**Results for films that contain arsenic: ionisation energy, minimum direct gap and electron affinity**

For 10 films that contain arsenic, the table gives the ionisation energy, minimum direct gap and electron affinity as calculated with PBE+D3(BJ) in Quantum ESPRESSO. The crystal structures had been relaxed beforehand with PBEsol.

```
crystal	crystal structure	film	ionisation energy (eV)	minimum direct gap (eV)	electron affinity (eV)
Al3AsP2(100)	Imm2	7.8 Å	5.63	1.60	4.3
Al2AsP(11-20)	R3m	9.9 Å	5.49	1.25	4.7
InBAsP(100)	Pmn2_1	7.4 Å	5.17	1.23	4.1
BAs(110)	zinc blende	16.9 Å	5.07	1.54	4.8
In3As2N(100)	Imm2	8.0 Å	5.05	0.82	4.3
InAs(110)	–	9 Å, As at the surface	4.88	0.86	4.0
AlIn2Sb2As(11-20)	P3m1	11.1 Å	4.75	0.76	4.0
In2SbAs(110)	–	9 Å, Sb at the surface	4.42	0.64	3.8
BaZn2As2(101)	I4/mmm	11.7 Å	4.40	0.49	4.0
BaSrZnAs2(11-20)	P3m1	8.7 Å	3.68	0.94	2.8
```

A larger minimum direct gap is, for the most part, accompanied by a higher ionisation energy. BaSrZnAs2(11-20) and AlIn2Sb2As(11-20) go against this tendency: BaSrZnAs2(11-20) has the larger minimum direct gap of the two (0.94 eV against 0.76 eV), yet its ionisation energy, 3.68 eV, is lower than that of AlIn2Sb2As(11-20), 4.75 eV. The 3 crystals that contain phosphorus have a mean minimum direct gap of 1.36 eV, the others one of 0.86 eV.